Crystals of space group Fm-3m that contain oxygen: lattice parameter a and longitudinal speed of sound

The following table covers 8 crystals of space group Fm-3m that contain oxygen and gives their lattice parameter a and longitudinal speed of sound as calculated with r2SCAN in the unnamed code.

| crystal | a (Å) | longitudinal speed of sound (km/s) |
|---|---|---|
| SrCaTi2O6 | 7.7606 | 8.803 |
| KLaTi2O6 | 7.8027 | 8.269 |
| Sr2FeRuO6 | 7.8596 | 7.095 |
| LiRePb2O6 | 7.9193 | 4.181 |
| Ba2TaAlO6 | 7.9737 | 6.477 |
| Ba2NbRuO6 | 8.1032 | 6.328 |
| Ba2LiReO6 | 8.1227 | 4.776 |
| Ba2ZrTaO6 | 8.2974 | 6.381 |

In general, where the longitudinal speed of sound is higher, the lattice parameter a is smaller. One exception is Ba2ZrTaO6 compared with LiRePb2O6. Its longitudinal speed of sound is higher (6.381 km/s against 4.181 km/s), while its lattice parameter a is larger (8.2974 Å against 7.9193 Å). SrCaTi2O6 has the highest longitudinal speed of sound in the table, at 8.803 km/s, and LiRePb2O6 the lowest, at 4.181 km/s.